The following table gives calculated values for 8 crystals of space group P2. The lattice parameter a and band gap were computed with rev-vdW-DF2, and all runs were performed with VASP 6.6.1.

```
crystal      a (Å)  band gap (eV)
ZrHf2TiSe8  6.1139            0.0
ZrTa2SnS8   5.7046            0.0
ZrMo2SnS8   5.7331            0.0
ZrTi2SnS8   5.7446            0.0
Hg4TeSO8    6.4493            1.0
ZrPt2SnS8   6.0371            1.2
WSiGeO6     5.3855            2.8
ZrHfCl8     6.1781            3.5
```

A comparison of band gap and lattice parameter a across the table reveals no clear trend.